Volume per atom, formation energy and net spin moment per atom for a set of crystals of space group P3m1

For 15 crystals of space group P3m1, the table gives the volume per atom, formation energy and net spin moment per atom as obtained from PBE+U calculations carried out with VASP 6.6.1. The mean atomic mass in the table is not a result of the calculations but follows directly from the chemical formula.

| crystal | volume per atom (Å³) | mean atomic mass (u) | formation energy (eV/atom) | net moment per atom (μB) |
|---|---|---|---|---|
| Na3Gd3WSi4 | 23.2 | 76 | -0.102 | 1.305 |
| Ca4EuZn5Ge5 | 22.9 | 67 | -0.504 | 0.484 |
| MnHg4O5 | 17.6 | 94 | -0.789 | 0.002 |
| Zn4CdNi3O8 | 12.8 | 42 | -1.428 | 0.375 |
| Zn7CdNi2O10 | 12.7 | 42 | -1.486 | 0.005 |
| Zn7CdCo2O10 | 12.8 | 42 | -1.622 | 0.300 |
| MnZn7Co2O10 | 12.6 | 40 | -1.692 | 0.249 |
| MgZn4Co3O8 | 12.3 | 37 | -1.749 | 0.187 |
| YMn3CuO8 | 11.6 | 34 | -2.083 | 0.692 |
| NaYMn3O8 | 11.7 | 31 | -2.188 | 0.692 |
| NaYCr3O8 | 12.0 | 30 | -2.315 | 0.462 |
| Ba3MnOs2O9 | 13.8 | 66 | -2.364 | 0.333 |
| Ba6Mn5IrO18 | 13.5 | 53 | -2.402 | 0.652 |
| Mg7Mn5O12 | 10.4 | 27 | -2.594 | 0.208 |
| Ba2TiCrO6 | 13.3 | 47 | -3.054 | 0.200 |

The volume per atom ranges from 10.4 Å³ for Mg7Mn5O12 to 23.2 Å³ for Na3Gd3WSi4. As a rule, though not always, a crystal with a higher mean atomic mass also has a larger volume per atom. YMn3CuO8 and NaYCr3O8 show that the rule can fail. The mean atomic mass is higher for YMn3CuO8 (34 u) than for NaYCr3O8 (30 u), whereas the volume per atom is smaller for YMn3CuO8 (11.6 Å³) than for NaYCr3O8 (12.0 Å³). With 67 u and 66 u, Ca4EuZn5Ge5 and Ba3MnOs2O9 are close in mean atomic mass, yet their volume per atom is 22.9 Å³ and 13.8 Å³ respectively.

Not all of these crystals are necessarily possible to make, and calculations like these do not settle the matter. Some of them exist only on paper.